# Computed volume per atom and density of crystals that contain arsenic

Scope: 6 crystals that contain arsenic. Quantities: volume per atom and density. All were calculated with PBE in the unnamed plane-wave code.

```
crystal  structure  volume per atom (Å³)  density (g/cm³)
SnAs2        F-43m                 25.50             5.83
NbAs     CsCl type                 16.66             8.36
Ga4AsP3       Amm2                 21.54             4.30
GaAs3        P-31m                 22.93             5.33
B3As5         R-3m                 16.88             5.01
Ga4As3P      P-4m2                 22.96             4.83
```

NbAs has the highest density in the table, at 8.36 g/cm³. Ga4AsP3 has the lowest, at 4.30 g/cm³. The density does not follow the volume per atom in any clear way in this set. Mean atomic mass in u, divided by volume per atom in Å³, times 1.6605, gives the density in g/cm³. Grouped by whether they contain gallium: mean density is 4.82 g/cm³ for the 3 that do and 6.40 g/cm³ for those that do not.